Each row gives net spin moment per atom, band gap and density for one of 6 crystals that contain oxygen. The values come from PBE calculations in GPAW.

| crystal | structure | net moment per atom (μB) | band gap (eV) | density (g/cm³) |
|---|---|---|---|---|
| Al3Fe3S4O4 | R3m | 0.744 | 0.00 | 3.9 |
| CaFe4O8 | R-3m | 0.462 | 0.00 | 4.2 |
| SrFeO3 | cubic perovskite | 0.708 | 0.00 | 5.5 |
| VSnO4 | I4_1md | 0.167 | 0.00 | 5.7 |
| HfTiV2O8 | Cmm2 | 0.167 | 0.00 | 5.7 |
| Co7AgO8 | R-3m | 0.030 | 0.00 | 6.9 |

Crystals with a higher density mostly have a smaller net spin moment per atom. SrFeO3 and CaFe4O8 go against this tendency. SrFeO3 has the higher density of the two (5.5 g/cm³ against 4.2 g/cm³). Yet its net spin moment per atom is larger: 0.708 μB against 0.462 μB.